**Change in volume per atom and distance to the site's neighbours across a set of point defects in crystals that contain tin**

We calculated the change in volume per atom and distance to the site's neighbours of 17 point defects in crystals that contain tin with PET-OMat-S, running the calculations in UPET. The table gathers the results.

<table>
<tr><th>crystal</th><th>crystal structure</th><th>defect</th><th>change in volume (%)</th><th>mean distance to neighbours (Å)</th></tr>
<tr><td>Si4Sn</td><td>I-4m2</td><td>12.5% Co</td><td>-3.4</td><td>2.355</td></tr>
<tr><td>SnPbTeS</td><td>R3m</td><td>25% Ga</td><td>-2.7</td><td>2.955</td></tr>
<tr><td>Cu8Ag3AuSn4</td><td>Cm</td><td>Li-doped, cell of 32 atoms</td><td>-1.1</td><td>2.795</td></tr>
<tr><td>Cu3Sn2Bi</td><td>P-3m1</td><td>8.33% As</td><td>-0.8</td><td>2.627</td></tr>
<tr><td>CuAu2Sn3</td><td>P-31m</td><td>8.33% Ga</td><td>0.0</td><td>2.848</td></tr>
<tr><td>SiSn</td><td>P3m1</td><td>6.25% Al</td><td>0.5</td><td>2.580</td></tr>
<tr><td>Cu2ZnSnSe4</td><td>I-42m</td><td>Pb-doped, cell of 40 atoms</td><td>0.6</td><td>2.757</td></tr>
<tr><td>SiGe6Sn</td><td>P3m1</td><td>Al-doped, cell of 32 atoms</td><td>0.6</td><td>2.498</td></tr>
<tr><td>Si2Ge3Sn</td><td>I-4m2</td><td>Bi-doped, cell of 30 atoms</td><td>1.2</td><td>2.747</td></tr>
<tr><td>SnC</td><td>zinc blende</td><td>B-doped, cell of 32 atoms</td><td>1.2</td><td>2.219</td></tr>
<tr><td>SiSn3O8</td><td>Cmmm</td><td>In-doped, cell of 24 atoms</td><td>1.4</td><td>2.148</td></tr>
<tr><td>CuPd2Sn</td><td>P4/mmm</td><td>25% Pb</td><td>1.5</td><td>2.866</td></tr>
<tr><td>Mg2InSn</td><td>Cmmm</td><td>6.25% Pb</td><td>2.1</td><td>3.330</td></tr>
<tr><td>Sn2SeS3</td><td>Imm2</td><td>I-doped, cell of 24 atoms</td><td>2.7</td><td>3.080</td></tr>
<tr><td>Ge3Sn</td><td>R3m</td><td>Bi-doped, cell of 28 atoms</td><td>2.9</td><td>2.863</td></tr>
<tr><td>NiCuAgSn</td><td>Pm</td><td>25% In</td><td>4.0</td><td>2.929</td></tr>
<tr><td>Si4Ge2SnC3</td><td>P3m1</td><td>As-doped, cell of 30 atoms</td><td>5.4</td><td>2.331</td></tr>
</table>

Plotting distance to the site's neighbours against change in volume per atom for these crystals would give no clear trend. If we take only the crystals that contain silicon, there are 6 of them, and their mean distance to the site's neighbours is 2.443 Å. The remaining ones come to 2.843 Å.